### Summary of phonon-limited resistivity at 300 K, electron mean free path at 300 K and volume per atom for crystals that contain zirconium

The following table summarises phonon-limited resistivity at 300 K, electron mean free path at 300 K and volume per atom for 12 crystals that contain zirconium. The values were computed in the unnamed plane-wave code at the PBEsol level.

```
crystal     structure  resistivity from phonons at 300 K (μΩ cm)  electron mean free path at 300 K (nm)  volume per atom (Å³)
ZrTi            P-3m1                                      88.63                                   2.03                  19.6
Zr2Ga          I4/mcm                                      38.10                                   3.48                  19.7
ZrVC2            R-3m                                      36.45                                   3.34                  10.6
ZrNbC2         P4/nmm                                      32.49                                   3.79                  11.8
ZrTiN2         P4/nmm                                      25.65                                   3.23                  10.7
ZrHfAlN3         I4mm                                      17.77                                   7.66                  10.7
Zr2C            Fd-3m                                      16.11                                  16.33                  16.9
ZrHf3Al2C2       P3m1                                      15.74                                  11.78                  16.5
ZrHf2C3        I4/mmm                                      15.60                                  22.17                  12.4
ZrHf2C3         P-3m1                                      14.87                                  22.77                  12.4
Zr2TaSi2       P4/mbm                                      13.89                                  13.86                  17.2
ZrTiSi3Ge          C2                                      13.61                                  10.43                  15.5
```

Values of the volume per atom range from 10.6 Å³ for ZrVC2 to 19.7 Å³ for Zr2Ga. Within this set, the volume per atom cannot be inferred from the electron mean free path at 300 K, as no clear relation between them is seen.

Some of the crystals considered exist only on paper. Calculations of this kind do not settle whether all of them can be made.